**Computed transverse speed of sound, longitudinal speed of sound and volume per atom for crystals of space group P4/mmm**

This table lists 10 crystals of space group P4/mmm with their transverse speed of sound, longitudinal speed of sound and volume per atom. All values were calculated with CHGNet 0.3.0 in the chgnet package.

| crystal | transverse speed of sound (km/s) | longitudinal speed of sound (km/s) | volume per atom (Å³) |
|---|---|---|---|
| BaHfSO2 | 2.604 | 4.9 | 18.380 |
| Sr3Zr2HfO9 | 3.427 | 6.6 | 14.610 |
| KZr2BiO6 | 3.030 | 6.1 | 14.509 |
| Ba2NbFeO6 | 3.183 | 5.9 | 14.017 |
| Sr3HfNb2O9 | 2.934 | 6.0 | 13.897 |
| Sr2ZrMnO6 | 3.525 | 6.5 | 13.333 |
| La2TiNiO6 | 2.838 | 6.0 | 12.205 |
| BaCaMn2O6 | 2.121 | 5.1 | 12.007 |
| CdCuO2 | 2.212 | 5.0 | 11.773 |
| CaCoCO2 | 3.328 | 6.9 | 10.593 |

At the top end of the volume per atom range stands BaHfSO2 with 18.380 Å³. The bottom end is CaCoCO2 with 10.593 Å³. No clear connection between volume per atom and transverse speed of sound can be seen in these data. Whether every crystal listed here can actually be made is not something these calculations show, and some are known only on paper.